This table lists the formation energy, lattice parameter a, density and density of states near the Fermi level of 7 crystals with the cubic Laves structure. We calculate all values with r2SCAN in the unnamed code.

| crystal | formation energy (eV/atom) | a (Å) | density (g/cm³) | DOS within 0.2 eV of the Fermi level (states/eV per atom) |
|---|---|---|---|---|
| ThRh2 | −0.788 | 7.6176 | 13.16 | 0.897 |
| ThCo2 | 0.001 | 7.1726 | 12.60 | 1.157 |
| LaPt2 | −1.162 | 7.8236 | 14.68 | 0.353 |
| V2Mo | 0.005 | 6.9774 | 7.74 | 0.558 |
| ThIr2 | −0.865 | 7.6749 | 18.11 | 0.911 |
| TaBe2 | −0.217 | 6.5080 | 9.59 | 0.522 |
| SrPt2 | −0.951 | 7.8200 | 13.27 | 0.621 |

- A higher formation energy generally goes with a smaller lattice parameter a in this table.
- ThCo2 breaks the pattern relative to TaBe2. Its formation energy is higher (0.001 eV/atom against −0.217 eV/atom), while its lattice parameter a is larger (7.1726 Å against 6.5080 Å).
- The formation energy declines at each step of the series ThCo2 0.001 eV/atom, ThRh2 −0.788 eV/atom, ThIr2 −0.865 eV/atom, in which one element descends its group.